### Calculated density of states near the Fermi level and volume per atom of crystals that contain tantalum

The table lists density of states near the Fermi level and volume per atom for 15 crystals that contain tantalum, calculated with PBE in CP2K.

| crystal | DOS within 0.2 eV of the Fermi level (states/eV per atom) | volume per atom (Å³) |
|---|---|---|
| Ta3NbN4 (Pmm2) | 0.0 | 10.8 |
| Ta2WCN2 (P3m1) | 0.1 | 10.7 |
| TaPb2BiO6 (P4/mmm) | 0.1 | 15.8 |
| TaVB2 (P-6m2) | 0.2 | 13.4 |
| Ta2WSi6 (C222) | 0.3 | 14.3 |
| TaInS2 (P6_3/mmc) | 0.4 | 21.6 |
| Ta2CrSi6 (C222) | 0.4 | 13.8 |
| TaNbSiGe (Pmm2) | 0.4 | 16.7 |
| TiTaW2Si4 (Pmm2) | 0.4 | 15.2 |
| Ti3Ta2CuRu4 (P4mm) | 0.5 | 15.1 |
| Ta2WMo2 (I4mm) | 0.5 | 16.6 |
| Ta3Te5Se (Cm) | 0.6 | 25.9 |
| TaMoC2 (P-3m1) | 0.6 | 11.2 |
| Ta2NbWC4 (P-6m2) | 0.7 | 11.3 |
| TaVMoC2 (R3m) | 0.7 | 11.6 |

The largest volume per atom belongs to Ta3Te5Se (25.9 Å³), the smallest to Ta2WCN2 (10.7 Å³). No clear link between density of states near the Fermi level and volume per atom appears here. The 4 crystals that contain carbon have a mean volume per atom of 11.2 Å³. The others average 16.3 Å³. Densities from PBE are usually slightly too low, because its volumes are slightly larger than measured.